For 8 fluorine vacancies in crystals that contain fluorine, the table gives the gap between filled and empty levels and maximum atomic spin moment calculated with PBE in Quantum ESPRESSO 7.5.

```
crystal,crystal structure,defect,gap between filled and empty levels (eV),max. spin moment of an atom (μB)
VF2,P4_2/mnm,"F vacancy, cell of 23 atoms",0.00,2.319
CrF3,R-3c,"F vacancy, cell of 31 atoms",0.00,2.658
AlF3,ReO3 type,"F vacancy, cell of 31 atoms",1.11,0.040
LiF,rock salt,"F vacancy, cell of 31 atoms",1.44,0.017
BaF2,fluorite,"F vacancy, cell of 23 atoms",0.35,0.028
CaF2,fluorite,"F vacancy, cell of 23 atoms",0.61,0.031
KAuF4,I4/mcm,"F vacancy, cell of 23 atoms",0.80,0.368
YAgF4,R-3m,"F vacancy (1-fold site), cell of 23 atoms",0.00,0.064
```

Maximum atomic spin moment and gap between filled and empty levels tend to move in opposite directions here: a larger gap between filled and empty levels mostly comes with a smaller maximum atomic spin moment. One exception is the F vacancy in AlF3: its gap between filled and empty levels is larger than that of the F vacancy in BaF2 (1.11 eV against 0.35 eV), yet its maximum atomic spin moment is larger (0.040 μB against 0.028 μB).